### A table of formation energy, band gap, effective electron mass and density for crystals of space group P2_1/m

We look at 8 crystals of space group P2_1/m in this table. The columns hold the formation energy, band gap, effective electron mass and density. Every value was calculated with VASP using rev-vdW-DF2.

```json
[
  {"crystal": "Hg2SeS", "formation energy (eV/atom)": -0.14, "band gap (eV)": 0.9, "electron mass (mₑ)": 0.3, "density (g/cm³)": 8.161},
  {"crystal": "GeSnTeSe", "formation energy (eV/atom)": -0.22, "band gap (eV)": 0.4, "electron mass (mₑ)": 0.2, "density (g/cm³)": 5.871},
  {"crystal": "AgCNO", "formation energy (eV/atom)": -0.29, "band gap (eV)": 3.1, "electron mass (mₑ)": 2.1, "density (g/cm³)": 4.163},
  {"crystal": "PtSnSe2S2", "formation energy (eV/atom)": -0.42, "band gap (eV)": 0.3, "electron mass (mₑ)": 0.4, "density (g/cm³)": 6.596},
  {"crystal": "SbAsS2I2", "formation energy (eV/atom)": -0.46, "band gap (eV)": 1.3, "electron mass (mₑ)": 0.3, "density (g/cm³)": 4.998},
  {"crystal": "Sn3SO6", "formation energy (eV/atom)": -1.49, "band gap (eV)": 2.3, "electron mass (mₑ)": 0.9, "density (g/cm³)": 5.186},
  {"crystal": "SrSnO2", "formation energy (eV/atom)": -2.17, "band gap (eV)": 1.7, "electron mass (mₑ)": 0.9, "density (g/cm³)": 4.922},
  {"crystal": "Ca3SO6", "formation energy (eV/atom)": -2.63, "band gap (eV)": 3.5, "electron mass (mₑ)": 0.5, "density (g/cm³)": 3.056}
]
```

In this set, AgCNO has the largest effective electron mass: 2.1 mₑ. GeSnTeSe lies at the other end, with 0.2 mₑ. There is a trend here. As the effective electron mass goes up, the band gap tends to go up too. Expect some exceptions. The trend does not hold for every pair. Compare PtSnSe2S2 with Hg2SeS. The effective electron mass of PtSnSe2S2 is 0.4 mₑ, that of Hg2SeS is 0.3 mₑ. But the band gap of PtSnSe2S2 is smaller, at 0.3 eV against 0.9 eV. Now group the crystals. Take the 4 that contain oxygen. Their effective electron mass averages 1.1 mₑ. For the rest, the average is 0.3 mₑ. Not all of these crystals may be possible to make. Calculations of this kind do not show it, and some exist only on paper.